The table holds 9 crystals of four elements. It lists their degree of spin polarisation near the Fermi level, density of states near the Fermi level and maximum atomic spin moment. SIESTA 5.4.2 was used to compute these with AM05. A separate relaxation with PBEsol gave the crystal structures. Unlike the other values, the mean atomic mass is not computed. It comes from the formula alone.

| crystal | structure | mean atomic mass (u) | degree of spin polarisation (%) | DOS within 0.2 eV of the Fermi level (states/eV per atom) | max. spin moment of an atom (μB) |
|---|---|---|---|---|---|
| ZrHfCrN3 | P3m1 | 61 | 4 | 0.32 | 1.85 |
| Li2FeCoO4 | P2/m | 24 | 11 | 0.46 | 3.67 |
| ZrNbVN3 | Imm2 | 46 | 18 | 0.55 | 0.66 |
| MnCo2Ni4Pt | Pmm2 | 75 | 20 | 1.53 | 2.70 |
| AlFe3Ni3Sb | Amm2 | 62 | 32 | 0.82 | 1.99 |
| MnFe2Ni5Pt2 | P4mm | 85 | 33 | 1.31 | 3.11 |
| MnFe3Pd2Pt2 | Pmmm | 103 | 42 | 1.14 | 3.20 |
| ZnCo3Ni3Pd | P4mm | 66 | 71 | 1.21 | 1.68 |
| ZnCo3Au3Pd | P4mm | 117 | 75 | 1.09 | 1.80 |

The maximum atomic spin moment ranges from 0.66 μB to 3.67 μB. The low end is ZrNbVN3. The high end is Li2FeCoO4. In this table, the maximum atomic spin moment and the degree of spin polarisation near the Fermi level show no clear relation.